For 18 crystals that contain zinc I calculated the band gap, density and mean nearest-neighbour distance with SOGGA, using VASP 6.6.1. The results are in the table below.

```
crystal	structure	band gap (eV)	density (g/cm³)	mean nearest-neighbour distance (Å)
ZnIn2SnSb4	Pmm2	0.00	5.75	2.72
Zr4Ti4ZnAg3	I4mm	0.00	7.20	2.80
ZnIn2SnSb4	I-42m	0.00	5.76	2.70
ZnCuO2	P3m1	0.00	5.83	1.94
ZnIn2SnSb4	Amm2	0.00	5.78	2.71
ZnTe	rock salt	0.00	7.21	2.81
ZnCu2GeSe4	I-42m	0.00	5.69	2.38
Mg2Zn3TeSe4	R3m	0.49	4.61	2.49
ZnTe	P6_422	0.54	6.48	2.65
ZnCdTeSe	Pmm2	0.54	5.77	2.55
VZn2N3	Cmc2_1	1.16	5.49	1.86
ZnSe	zinc blende	1.29	5.41	2.43
ZnTe	wurtzite	1.35	5.81	2.62
Zn3Se2S	P3m1	1.39	5.06	2.38
MgZn2SeS2	I-4m2	1.95	3.90	2.37
MgZn3SeS3	R3m	2.00	3.98	2.35
TaZn2N3	Cmc2_1	2.17	7.90	1.95
Zn2PN3	Cmc2_1	2.67	5.45	1.75
```

Averaged over the 3 crystals that contain nitrogen, the band gap is 2.00 eV, against 0.64 eV for the rest. Crystals with a larger band gap mostly have a smaller mean nearest-neighbour distance, though not in every case. One exception is ZnTe (wurtzite): its band gap is larger than that of ZnCuO2 (1.35 eV against 0.00 eV), yet its mean nearest-neighbour distance is larger (2.62 Å against 1.94 Å). ZnTe (P6_422) and ZnCu2GeSe4 likewise do not fit. Of the two, ZnTe (P6_422) has the larger band gap, 0.54 eV as opposed to 0.00 eV, yet I get a mean nearest-neighbour distance of 2.65 Å for ZnTe (P6_422), which is larger than the 2.38 Å of ZnCu2GeSe4.